Computed minimum direct gap, mean nearest-neighbour distance and ionisation energy across films with (11-20) faces that contain antimony

This table holds calculated minimum direct gap, mean nearest-neighbour distance and ionisation energy for 13 films with (11-20) faces that contain antimony. The method was PBE, and the program was the unnamed code.

```
crystal,crystal structure,film,minimum direct gap (eV),mean nearest-neighbour distance (Å),ionisation energy (eV)
CaSb2O6(11-20),P-31m,5.3 Å,2.127,1.9748,6.881
KSbO3(11-20),R-3,11.0 Å,2.318,2.1181,6.273
Al4SbAsP2(11-20),R3m,8.1 Å,1.209,2.4091,5.166
AlInSbN(11-20),P3m1,3.9 Å,1.419,2.0805,5.080
In4SbAs3(11-20),P3m1,6.7 Å,0.917,2.6859,5.053
Al2Ga2InSb5(11-20),R3m,4.5 Å,1.339,2.6645,4.949
AlInSbAs(11-20),P3m1,13.0 Å,0.697,2.5702,4.891
Ga2InSbAs2(11-20),P3m1,6.4 Å,0.666,2.5406,4.870
Al3In2Sb5(11-20),R3m,9.0 Å,1.134,2.7187,4.763
Sb(11-20),R-3m,6.6 Å,0.474,2.8012,4.681
AlGa2In2Sb5(11-20),R3m,6.8 Å,0.499,2.7385,4.663
In2BSb2P(11-20),P3m1,8.4 Å,0.649,2.4259,4.545
Na6BiSb(11-20),P-6m2,10.9 Å,0.283,3.1183,3.406
```

Of all entries, KSbO3(11-20) shows the largest minimum direct gap, 2.318 eV. At the other end is Na6BiSb(11-20), with 0.283 eV. In most cases, where the ionisation energy is higher, the minimum direct gap is larger. The trend fails for AlInSbAs(11-20) against Al3In2Sb5(11-20). Ionisation energy: 4.891 eV and 4.763 eV. Minimum direct gap: 0.697 eV and 1.134 eV. The minimum direct gap of AlInSbAs(11-20) is smaller despite the higher ionisation energy.